### Calculated substitution energy and change in volume per atom of zinc-doped crystals

For 13 zinc-doped crystals, the table gives the substitution energy and change in volume per atom as calculated with PBEsol in the unnamed code.

| crystal | crystal structure | defect | substitution energy (eV) | change in volume (%) |
|---|---|---|---|---|
| CuAu | P4/mmm | Zn-doped, cell of 32 atoms | −0.378 | 0.4 |
| CdTe | wurtzite | Zn-doped, cell of 36 atoms | 0.031 | −1.1 |
| Ti2Al2NiCu2Ir | P-4m2 | Zn-doped, cell of 32 atoms | 0.127 | 0.5 |
| Cu2O | Pn-3m | Zn-doped, cell of 48 atoms | 0.210 | 0.7 |
| YGa3Pt | I-4m2 | Zn-doped, cell of 25 atoms | 0.388 | −0.1 |
| AlGa3In2N6 | P3m1 | Zn-doped, cell of 48 atoms | 0.553 | −1.4 |
| Mn4Al11 | P-1 | Zn-doped, cell of 30 atoms | 0.556 | 0.0 |
| Al2Ga2SbAs3 | Amm2 | Zn-doped, cell of 48 atoms | 0.711 | −0.3 |
| MgSi | P-1 | Zn-doped, cell of 36 atoms | 0.804 | −0.7 |
| Ge | P4_32_12 | Zn-doped, cell of 48 atoms | 1.188 | −0.4 |
| Al2Ga4P5N | C2 | Zn-doped, cell of 36 atoms | 1.569 | −0.1 |
| HfNi2Si2 | I4/mmm | Zn-doped, cell of 25 atoms | 1.691 | 0.6 |
| Al2Pt | antifluorite | Zn-doped, cell of 24 atoms | 2.427 | 0.1 |

In the table, the largest change in volume per atom belongs to Zn-doped Cu2O (0.7 %) and the smallest change in volume per atom to Zn-doped AlGa3In2N6 (−1.4 %). In this table, the substitution energy and the change in volume per atom show no clear connection. For the 3 crystals that contain copper, the change in volume per atom averages 0.5 %. The remaining crystals average −0.3 %. Each defect is neutral, and its energy refers to exchange of atoms with the pure elements.